**Results for crystals that contain phosphorus: Young's modulus, transverse speed of sound and longitudinal speed of sound**

The table below collects the Young's modulus, transverse speed of sound and longitudinal speed of sound of 13 crystals that contain phosphorus, all of which were calculated with SevenNet-l3i5 in SevenNet 0.13.0.

```
crystal              Young's modulus (GPa)  transverse speed of sound (km/s)  longitudinal speed of sound (km/s)
B4BiP3 (Amm2)                       236.62                               4.3                                7.10
Al3GaPN3 (Pm)                       168.61                               4.2                                7.90
Al4InP5 (R3m)                        98.03                               3.6                                6.60
Al3BAs2P2 (Pmm2)                    107.29                               3.6                                6.37
Y2AsPO8 (I-4m2)                     139.60                               3.5                                6.73
Al3Ga2In2P7 (I-4m2)                  96.59                               3.3                                5.84
Zn2SiGeP4 (I-4)                      86.31                               3.0                                5.62
InP (zinc blende)                    94.54                               2.9                                5.00
Ga2AsP (I-42d)                       88.64                               2.7                                4.96
Ga2In2SbP3 (Cm)                      77.53                               2.5                                4.53
CuGeP2 (I-42d)                       68.37                               2.4                                5.39
In3As2P (Imm2)                       63.86                               2.2                                4.05
Cs2AgPBr6 (P4/mmm)                   30.51                               1.6                                2.94
```

Within this set, B4BiP3 has the highest Young's modulus, at 236.62 GPa, whereas Cs2AgPBr6 has the lowest Young's modulus, at 30.51 GPa. On the whole, crystals with a higher Young's modulus also tend to have a higher transverse speed of sound, although the tendency is not without exceptions. Y2AsPO8 runs against this tendency: its Young's modulus of 139.60 GPa is higher than that of Al4InP5 (98.03 GPa), yet its transverse speed of sound, 3.5 km/s, is lower than the 3.6 km/s found for Al4InP5.